We compute the Drude plasma energy and product of resistivity and mean free path of 11 crystals of two elements with PBE, using Elk 10.4.9, and collect the results in the table below. Before computing these values, we optimize the structures with PBEsol. The mean atomic mass does not come from the calculations but follows directly from the formula.

| crystal | structure | mean atomic mass (u) | Drude plasma energy (eV) | resistivity × mean free path (×10⁻¹⁶ Ω m²) |
|---|---|---|---|---|
| TaNb | CsCl type | 136.93 | 9.190 | 4.0 |
| NbW | CsCl type | 138.37 | 8.337 | 6.7 |
| TiN | rock salt | 30.94 | 7.874 | 6.0 |
| AlRu | CsCl type | 64.03 | 7.862 | 5.5 |
| PdRh | R-3m | 104.66 | 7.790 | 3.9 |
| NbC | rock salt | 52.46 | 7.585 | 7.1 |
| CrMo | Cmmm | 73.97 | 7.531 | 5.8 |
| AlNi | P4/mmm | 42.84 | 7.194 | 7.3 |
| TiRu | CsCl type | 74.47 | 4.947 | 14.6 |
| HfRu | CsCl type | 139.78 | 4.407 | 20.8 |
| TiC | rock salt | 29.94 | 3.605 | 23.4 |

A larger product of resistivity and mean free path mostly goes with a lower Drude plasma energy in this set. Compared with PdRh, NbW has a larger product of resistivity and mean free path (6.7 ×10⁻¹⁶ Ω m² against 3.9 ×10⁻¹⁶ Ω m²), yet a higher Drude plasma energy (8.337 eV against 7.790 eV), contrary to the trend. Averaged over the 3 crystals that contain titanium, the Drude plasma energy is 5.475 eV. The other crystals give a mean of 7.487 eV. Of all entries, TaNb shows the highest Drude plasma energy, at 9.190 eV, while TiC shows the lowest Drude plasma energy, at 3.605 eV.